Calculations with r2SCAN in VASP were carried out for 12 crystals that contain arsenic, and the resulting formation energy and band gap are tabulated below. Values of the mean atomic mass derive from the formula rather than from the calculations.

```
crystal        structure  formation energy (eV/atom)  mean atomic mass (u)  band gap (eV)
Hg2GeSnAs3P           P1                       −0.01                 106.0          0.000
AlGa2InSbAs3         R3m                       −0.35                  78.5          0.000
In4SbAs2P             Cm                       −0.31                  95.2          0.000
Nb2SiAs         P6_3/mmc                       −0.54                  72.2          0.000
LaLuBiAs             R3m                       −1.41                 149.4          0.000
In6As5P               Cm                       −0.39                  91.2          0.218
AlGaBiAs      I2_12_12_1                       −0.24                  95.2          0.276
AlIn3As4              Cc                       −0.44                  83.9          0.612
AlGaIn2As4         P-42m                       −0.45                  78.3          0.737
Al3SbAsP            Imm2                       −0.49                  51.4          1.398
ZnAg2HgAs2S6          P1                       −0.30                  68.7          1.769
RbSn2As3O12          R-3                       −1.64                  41.1          3.367
```

Crystals with a larger band gap tend to have a lower mean atomic mass. This does not hold for AlGaBiAs and Nb2SiAs. The band gap of AlGaBiAs is larger, 0.276 eV against 0.000 eV, while its mean atomic mass is higher, 95.2 u against 72.2 u. The tendency is likewise not followed by In6As5P when compared with AlGa2InSbAs3. With 0.218 eV against 0.000 eV, the band gap of In6As5P is larger, while its mean atomic mass of 91.2 u is higher than the mean atomic mass of 78.5 u found for AlGa2InSbAs3. No statement on whether these crystals can be made is implied by the calculations. Some of them have not been made and exist only on paper.